### Properties of point defects in crystals that contain aluminium: change in volume per atom and distance to the site's neighbours

This table contains change in volume per atom and distance to the site's neighbours of 9 point defects in crystals that contain aluminium, computed at the PET-OMat-S level with UPET 0.3.1.

```
crystal	crystal structure	defect	change in volume (%)	mean distance to neighbours (Å)
AlGa3In2N6	P3m1	16.7% Ge	12.35	2.514
Al2PbS4	Cccm	Cd-doped, cell of 28 atoms	2.51	2.552
MgAl2	Cmcm	Cd-doped, cell of 36 atoms	1.06	3.021
AlIn7N8	Pm	Y-doped, cell of 32 atoms	0.92	2.224
Al2GaSb3	P3m1	Si-doped, cell of 36 atoms	-0.09	2.651
AlInAsP	Pmm2	Si-doped, cell of 32 atoms	-0.42	2.370
Al2In3Sb3As2	R3m	Zn-doped, cell of 30 atoms	-0.47	2.659
La2Al2I	P6_3/mmc	12.5% S	-1.65	3.189
AlAuC2N4	C2/m	25% B	-2.52	1.338
```

No consistent tendency links the change in volume per atom to the distance to the site's neighbours among the listed crystals. The distance to the site's neighbours ranges from 1.338 Å for AlAuC2N4 with 25% B to 3.189 Å for La2Al2I with 12.5% S.